The table lists the ionisation energy and band gap of 6 films with (100) faces, calculated with PBE in VASP.

```
crystal         crystal structure                    film  ionisation energy (eV)  band gap (eV)
TaSi2BiO8(100)              I-4m2                   6.9 Å                    6.67          2.719
ZnSiN2(100)                Pna2_1                  10.6 Å                    5.51          1.954
Si4Ge(100)                   C2/m        16.9 Å, H-capped                    4.67          0.904
Mg3ZnO4(100)                    –  8 Å, Mg at the surface                    4.83          2.306
K4I2O(100)                 I4/mmm                  13.4 Å                    2.89          1.050
TiSnPb2O6(100)               I4/m                   8.5 Å                    5.84          1.732
```

The largest band gap in the table belongs to TaSi2BiO8(100) (2.719 eV), the smallest to Si4Ge(100) (0.904 eV). As a tendency, the ionisation energy grows with the band gap across these crystals. Compare Mg3ZnO4(100) and TiSnPb2O6(100): the band gap is 2.306 eV for Mg3ZnO4(100) and 1.732 eV for TiSnPb2O6(100), yet the ionisation energy of Mg3ZnO4(100), 4.83 eV, is lower than that of TiSnPb2O6(100), 5.84 eV.